Calculated Fermi velocity, volume per atom and formation energy are given for 7 crystals that contain indium, using r2SCAN as implemented in the unnamed plane-wave code. Unlike the other columns, the mean atomic mass comes from the formula alone.

<table>
<tr><th>crystal</th><th>structure</th><th>mean Fermi velocity (×10⁵ m/s)</th><th>volume per atom (Å³)</th><th>formation energy (eV/atom)</th><th>mean atomic mass (u)</th></tr>
<tr><td>InSn</td><td>NiAs type</td><td>10.609</td><td>29.0</td><td>0.11</td><td>116.76</td></tr>
<tr><td>InNiAu2</td><td>I-4m2</td><td>7.051</td><td>16.4</td><td>-0.07</td><td>141.86</td></tr>
<tr><td>La2InSi</td><td>Amm2</td><td>2.390</td><td>29.6</td><td>-0.69</td><td>105.18</td></tr>
<tr><td>GaInTe2</td><td>P4/mmm</td><td>8.370</td><td>28.0</td><td>-0.29</td><td>109.94</td></tr>
<tr><td>NaIn</td><td>Fd-3m</td><td>7.111</td><td>24.6</td><td>-0.25</td><td>68.91</td></tr>
<tr><td>InSn</td><td>CsCl type</td><td>13.457</td><td>27.0</td><td>0.14</td><td>116.76</td></tr>
<tr><td>InAgSn</td><td>Amm2</td><td>11.584</td><td>23.1</td><td>0.06</td><td>113.80</td></tr>
</table>

A higher formation energy mostly goes with a higher Fermi velocity, though not in every case. For InNiAu2 and GaInTe2, the trend is reversed: -0.07 eV/atom against -0.29 eV/atom in formation energy, but 7.051 ×10⁵ m/s against 8.370 ×10⁵ m/s in Fermi velocity, so the Fermi velocity of InNiAu2 is lower. A mean formation energy of 0.10 eV/atom is found for the 3 crystals that contain tin. The remaining crystals average -0.32 eV/atom.